For this sheet I ran GLLB-SC calculations in GPAW on 9 crystals that contain copper. The table gives the resulting band gaps. The geometries come from a prior relaxation with r2SCAN. Unlike the other columns, the mean atomic mass comes from the formula and not from any calculation.

\begin{tabular}{lrrr}
\hline
crystal & structure & band gap (eV) & mean atomic mass (u) \\
\hline
CsCu2Br3 & Cmcm & 3.68 & 83 \\
Cu2Se & Pn-3m & 3.22 & 69 \\
CuI & zinc blende & 2.61 & 95 \\
Cu4I3Cl & P-43m & 2.40 & 84 \\
NbCu3Se3S & R3m & 2.34 & 69 \\
BaCu2S2 & I4/mmm & 2.06 & 66 \\
ZnCu2O4 & I4\_1/a & 1.27 & 37 \\
Cu2O & Pn-3m & 1.09 & 48 \\
ZnCu2SnSeS3 & P1 & 1.00 & 61 \\
\hline
\end{tabular}

I find the largest band gap for CsCu2Br3 (3.68 eV) and the smallest for ZnCu2SnSeS3 (1.00 eV). Crystals with a larger band gap mostly have a higher mean atomic mass as well. I note an exception in CsCu2Br3 and CuI: CsCu2Br3 has the larger band gap (3.68 eV, against 2.61 eV for CuI), while its mean atomic mass of 83 u is lower than the 95 u of CuI.